Surface energy and mean nearest-neighbour distance for films that contain sulfur

For each of 9 films that contain sulfur, the surface energy and mean nearest-neighbour distance were calculated using PET-OMat-S as implemented in UPET, and the results are collected in the following table.

```
crystal         crystal structure    film  surface energy (J/m²)  mean nearest-neighbour distance (Å)
Ca3SeS2(11-20)              P-6m2   6.0 Å                   0.77                               2.7221
Ni3S2(10-11)                  R32   8.1 Å                   0.70                               2.2128
YbTlSeS(11-20)                R3m   8.4 Å                   0.51                               2.7129
Pb5TeS4(100)                 C2/m  12.4 Å                   0.31                               2.8254
CuInS2(11-20)                P3m1   3.9 Å                   0.26                               2.3055
GaInS3(11-20)                 R3c   9.7 Å                   0.23                               2.3347
NiS(001)                rock salt  14.0 Å                   0.19                               2.2309
Pb2SeS(100)                  Pmmn   4.3 Å                   0.18                               2.7559
CdPb3S4(11-20)               R-3m   4.2 Å                   0.14                               2.6614
```

Across the table, the mean nearest-neighbour distance is largest for Pb5TeS4(100) (2.8254 Å) and smallest for Ni3S2(10-11) (2.2128 Å). We find no consistent trend linking the surface energy to the mean nearest-neighbour distance among the entries listed. Although the mean nearest-neighbour distance is nearly identical for Ca3SeS2(11-20) (2.7221 Å) and YbTlSeS(11-20) (2.7129 Å), their surface energies differ markedly, at 0.77 J/m² and 0.51 J/m².